For 8 films with (11-20) faces, the table gives the ionisation energy, electron affinity and minimum direct gap as calculated with PW91 in GPAW. All structures come from a prior relaxation with PBE.

| crystal | crystal structure | film | ionisation energy (eV) | electron affinity (eV) | minimum direct gap (eV) |
|---|---|---|---|---|---|
| Li4IN(11-20) | R-3m | 7.7 Å | 3.9 | 2.254 | 1.673 |
| GaInSbAs(11-20) | P3m1 | 6.5 Å | 4.8 | 4.343 | 0.886 |
| NaHClF(11-20) | R3m | 10.2 Å | 7.0 | 2.216 | 4.778 |
| Si5Sn(11-20) | P3m1 | 8.0 Å, H-capped | 4.8 | 3.558 | 1.211 |
| MgZnTe2(11-20) | P3m1 | 6.7 Å | 5.6 | 3.344 | 2.304 |
| Cd2Si2As3P(11-20) | – | 8 Å, P at the surface | 4.9 | 4.548 | 0.543 |
| Mg2SeS(11-20) | P3m1 | 10.4 Å | 6.3 | 3.318 | 3.019 |
| GaAlP2(11-20) | P3m1 | 9.7 Å | 5.6 | 3.849 | 1.873 |

- For ionisation energy, the values run between 3.9 eV for Li4IN(11-20) and 7.0 eV for NaHClF(11-20).
- The table shows a tendency for ionisation energy and minimum direct gap to rise together.
- The tendency does not hold for Cd2Si2As3P(11-20) and Li4IN(11-20). With 4.9 eV against 3.9 eV, Cd2Si2As3P(11-20) has the higher ionisation energy, yet its minimum direct gap (0.543 eV) is smaller than that of Li4IN(11-20) (1.673 eV).